14 point defects in crystals that contain indium with their maximum gap near the Fermi level, distance to the site's neighbours and change in volume per atom, calculated with r2SCAN in the unnamed code.

```
crystal	crystal structure	defect	max. gap near the Fermi level (eV)	mean distance to neighbours (Å)	change in volume (%)
TaInO4	P2/c	12.5% H	3.511	2.10	2.1
In2Si2O7	Fd-3m	Sb-doped, cell of 44 atoms	2.255	1.96	4.2
AlGa2In2P5	Cm	Mg-doped, cell of 30 atoms	1.817	2.50	-0.5
Sc2Ga5InN8	P-42m	Pb-doped, cell of 32 atoms	1.648	2.23	2.1
InB2N3	Cmc2_1	Be-doped, cell of 48 atoms	1.488	1.76	0.9
AlGaInP3	C2	Ge-doped, cell of 36 atoms	1.345	2.42	0.6
YAlInN3	P3m1	Ti-doped, cell of 54 atoms	1.160	2.22	0.5
InGaZnO4	R3m	Sb-doped, cell of 28 atoms	1.036	2.28	1.9
Al2In5AsP6	Imm2	10% Sn	1.020	2.59	0.9
In4SeS5	C2	Ge-doped, cell of 40 atoms	0.468	2.59	-0.4
Ga3In2Sb5	C2	Be-doped, cell of 30 atoms	0.457	2.48	-1.9
AlIn6As7	Cm	Ga-doped, cell of 28 atoms	0.405	2.49	-1.6
In3AgP2Te2	P-4m2	Si-doped, cell of 32 atoms	0.389	2.57	0.2
In6SbAsP4	C222	Cd-doped, cell of 24 atoms	0.366	2.64	-0.3
```

Crystals with a larger distance to the site's neighbours mostly have a smaller maximum gap near the Fermi level. Against the trend, Mg-doped AlGa2In2P5 has a larger distance to the site's neighbours than Ti-doped YAlInN3, 2.50 Å against 2.22 Å, while its maximum gap near the Fermi level of 1.817 eV is larger than the 1.160 eV of Ti-doped YAlInN3.